**Data set of density of states near the Fermi level, mean nearest-neighbour distance and density for crystals of space group Cmcm**

The density of states near the Fermi level, mean nearest-neighbour distance and density given here for 10 crystals of space group Cmcm were obtained by calculation, using LDA as implemented in GPAW 26.7.0. The mean atomic mass needs no calculation. It is given by the formula of each crystal.

| crystal | DOS within 0.2 eV of the Fermi level (states/eV per atom) | mean nearest-neighbour distance (Å) | mean atomic mass (u) | density (g/cm³) |
|---|---|---|---|---|
| Li2Al | 0.3 | 2.66 | 13.62 | 1.5 |
| TiSi2 | 0.3 | 2.47 | 34.68 | 4.2 |
| ZrSi2 | 0.2 | 2.55 | 49.13 | 5.1 |
| ZrNi | 0.7 | 2.59 | 74.96 | 8.0 |
| SrPd | 0.2 | 2.90 | 97.02 | 6.4 |
| SrSn | 0.5 | 3.14 | 103.16 | 5.3 |
| HfGe2 | 0.3 | 2.64 | 107.92 | 10.6 |
| HfNi | 0.6 | 2.58 | 118.59 | 12.9 |
| Re3B | 0.5 | 2.20 | 142.36 | 19.8 |
| SrPb | 0.5 | 3.21 | 147.41 | 7.2 |

The density ranges from 1.5 g/cm³ for Li2Al to 19.8 g/cm³ for Re3B. The density and the mean atomic mass tend to go together in this table: a higher density usually comes with a higher mean atomic mass. Not every pair follows the trend. ZrNi, whose density is higher than that of SrSn (8.0 g/cm³ versus 5.3 g/cm³), has a mean atomic mass of 74.96 u, which is lower than the 103.16 u found for SrSn. The greater room taken up by the atoms of SrSn accounts for its lower density. At 32.387 Å³ per atom against 15.639 Å³ for ZrNi, this outweighs the effect of the heavier atoms in SrSn. The same kind of exception appears for HfGe2 and SrPb. Although HfGe2 has the higher density, with 10.6 g/cm³ against 7.2 g/cm³, the mean atomic mass of HfGe2 is lower, at 107.92 u compared with 147.41 u for SrPb. Compared with HfGe2, the crystal SrPb has heavier atoms but still a lower density. The larger volume per atom explains this: 33.878 Å³ for SrPb and 16.985 Å³ for HfGe2.